## The maximum atomic spin moment and band gap of crystals with the cubic perovskite structure

For 6 crystals with the cubic perovskite structure, the table gives the maximum atomic spin moment and band gap as LDA calculations in CP2K yield them. The structures we use had previously been relaxed with a different method, PBE. Unlike the other columns, the mean atomic mass needs no calculation, since the formula fixes it.

| crystal | max. spin moment of an atom (μB) | mean atomic mass (u) | band gap (eV) |
|---|---|---|---|
| MnTlF3 | 4.890 | 63 | 1.1 |
| CsMnF3 | 4.905 | 49 | 1.9 |
| RbMnF3 | 4.894 | 39 | 1.4 |
| LaCrO3 | 2.808 | 48 | 0.0 |
| NaMnF3 | 4.883 | 27 | 0.0 |
| KMnF3 | 4.890 | 30 | 1.1 |

Replacing one element by the next in its group raises the band gap each time: NaMnF3 0.0 eV, KMnF3 1.1 eV, RbMnF3 1.4 eV, CsMnF3 1.9 eV. As a rule, the crystals with the larger maximum atomic spin moment also show the larger band gap. CsMnF3 and KMnF3 have nearly the same maximum atomic spin moment, 4.905 μB and 4.890 μB, but their band gap differs clearly: 1.9 eV against 1.1 eV.